### Results for films that contain calcium: surface energy, band gap, mean nearest-neighbour distance and ionisation energy

We calculated the surface energy, band gap, mean nearest-neighbour distance and ionisation energy of 11 films that contain calcium with r2SCAN, using VASP 6.6.1. The results are collected in the table.

```
crystal,crystal structure,film,surface energy (J/m²),band gap (eV),mean nearest-neighbour distance (Å),ionisation energy (eV)
SrCaPCl(110),P4/mmm,6.1 Å,0.33,1.53,2.88,3.728
Ca2PI(11-20),R-3m,8.6 Å,0.77,1.89,2.88,3.943
CaBr2(001),rutile,8.8 Å,0.35,5.03,2.80,6.931
CaZn2Sb2(10-11),P-3m1,10.2 Å,0.35,0.69,2.74,4.113
CaCl2(010),Pnnm,13.0 Å,0.32,5.92,2.71,8.140
CaBe2As2(11-20),P-3m1,3.9 Å,0.63,2.33,2.34,4.643
Ba2CaMoO6(110),Fm-3m,5.9 Å,0.97,2.88,2.10,4.914
CaLiN(010),Pnma,7.3 Å,1.08,1.02,2.07,3.083
Ca2ZnN2(100),I4/mmm,3.6 Å,1.01,0.56,1.98,1.896
CaMoO4(001),I4_1/a,11.3 Å,0.56,3.71,1.88,7.723
CaLi2SiO4(100),I-42m,7.6 Å,1.23,4.20,1.78,7.216
```

At the top of the range for ionisation energy was CaCl2(010) with 8.140 eV. At the bottom was Ca2ZnN2(100) with 1.896 eV. In most cases, the crystals with the higher ionisation energy also showed the larger band gap. Comparing CaZn2Sb2(10-11) with SrCaPCl(110) gave an exception. CaZn2Sb2(10-11) had a higher ionisation energy, 4.113 eV against 3.728 eV, and still a band gap that was smaller, 0.69 eV against 1.53 eV.